For 6 films with (11-20) faces that contain sulfur, minimum direct gap, electron affinity and ionisation energy were computed at the PW91 level using SIESTA 5.4.2 and are summarized in the table. Crystal structures were relaxed beforehand with PBEsol.

| crystal | crystal structure | film | minimum direct gap (eV) | electron affinity (eV) | ionisation energy (eV) |
|---|---|---|---|---|---|
| Pb5Te2Se2S(11-20) | R3m | 6.6 Å | 0.7 | 3.899 | 4.5 |
| Pb5TeSeS3(11-20) | R3m | 4.3 Å | 1.7 | 3.056 | 4.7 |
| Mg3HgTe3S(11-20) | P3m1 | 6.7 Å | 2.2 | 3.182 | 5.4 |
| Cd5SeS4(11-20) | R3m | 4.2 Å | 2.3 | 3.507 | 5.8 |
| Mg2Zn3Se2S3(11-20) | R3m | 7.9 Å | 2.9 | 3.155 | 6.1 |
| MgZnCd2S4(11-20) | P3m1 | 4.0 Å | 3.1 | 3.321 | 6.4 |

Among the listed crystals, minimum direct gap is largest for MgZnCd2S4(11-20) (3.1 eV) and smallest for Pb5Te2Se2S(11-20) (0.7 eV). The ranking by minimum direct gap coincides with the ranking by ionisation energy without exception. The minimum direct gap averages 1.5 eV over the 3 entries that contain tellurium and 2.8 eV over all other entries.